The following 16 point defects in crystals that contain aluminium were calculated with r2SCAN, using the unnamed plane-wave code. For each crystal the table shows the change in volume per atom and distance to the site's neighbours.

```
crystal     crystal structure                      defect  change in volume (%)  mean distance to neighbours (Å)
AlBiO3                    R3c                      25% Sb                  1.10                            2.390
Al5Ni2Cu3                  Cm                      25% Co                 −0.15                            2.558
AlGaPN                    R3m                    14.3% Mg                 −0.28                            1.992
YAl4N5                   C2/m  Cd-doped, cell of 60 atoms                  1.38                            2.288
AlGa3PN3                   Cm                    16.7% Zn                 −1.57                            2.116
Nb2AlMo2C3           P6_3/mmc                     4.17% P                  1.21                            2.365
Ti2AlN               P6_3/mmc  Se-doped, cell of 32 atoms                  4.50                            2.322
AlNi                     R-3m  Mn-doped, cell of 32 atoms                  1.05                            2.623
AlPd                    P2_13  Zn-doped, cell of 32 atoms                  0.01                            2.634
AlMoB                    Cmcm                       10% W                 −0.03                            2.350
AlP               zinc blende  Ir-doped, cell of 54 atoms                 −0.41                            2.300
Al3Ir                P6_3/mmc                    12.5% Co                 −1.16                            2.609
Al5FeCu4               P4/mmm  Ni-doped, cell of 40 atoms                  0.19                            2.464
Al2CuAg                 P-6m2                    11.1% In                  2.02                            2.905
Al4SbAsP2                 R3m  Se-doped, cell of 32 atoms                 −1.77                            2.550
AlPt                    P2_13  Co-doped, cell of 64 atoms                 −0.50                            2.549
```

Al2CuAg with 11.1% In has the largest distance to the site's neighbours in the table (2.905 Å), and AlGaPN with 14.3% Mg the smallest (1.992 Å). We see no clear trend connecting the change in volume per atom to the distance to the site's neighbours here. Compare Cd-doped YAl4N5 and Se-doped Ti2AlN. Their distances to the site's neighbours are almost equal, 2.288 Å and 2.322 Å, while the change in volume per atom is 1.38 % for Cd-doped YAl4N5 and 4.50 % for Se-doped Ti2AlN.